Distance to the site's neighbours and change in volume per atom of point defects in crystals that contain bismuth

Here are the distance to the site's neighbours and change in volume per atom of 14 point defects in crystals that contain bismuth, as obtained from PET-MAD-S 1.6 calculations with UPET.

| crystal | crystal structure | defect | mean distance to neighbours (Å) | change in volume (%) |
|---|---|---|---|---|
| Y2BiO2 | I4/mmm | 25% S | 2.495 | 10.329 |
| RuBiO3 | R3c | 12.5% Pd | 2.158 | 1.333 |
| TaBiSN2 | P-6m2 | 25% Pb | 2.368 | 1.036 |
| BiAsSe | Pnma | Sn-doped, cell of 24 atoms | 2.823 | 0.695 |
| La2BiO2 | I4/mmm | Sb-doped, cell of 25 atoms | 3.956 | 0.284 |
| NaLaMg4Bi4 | P2/m | 12.5% Te | 3.181 | −0.048 |
| Ca4Ag2PbBi | R-3m | Au-doped, cell of 32 atoms | 3.509 | −0.230 |
| Ga4BiSb3 | P-4m2 | S-doped, cell of 32 atoms | 2.584 | −0.952 |
| AlGaBiSb | P3m1 | 11.1% Si, +0.75% biaxial strain in the (0001) plane | 2.482 | −1.006 |
| Au2Bi | cubic Laves | Ga-doped, cell of 24 atoms | 3.310 | −1.297 |
| La6Bi3SbAs2 | C2/m | P-doped, cell of 36 atoms | 3.132 | −1.469 |
| CsBi2 | cubic Laves | 25% Sb | 3.393 | −2.989 |
| PtBi | NiAs type | 25% Sn | 2.830 | −3.026 |
| BaBiO3 | C2/m | 25% As | 1.875 | −6.317 |

The distance to the site's neighbours does not follow the change in volume per atom in any clear way across these crystals.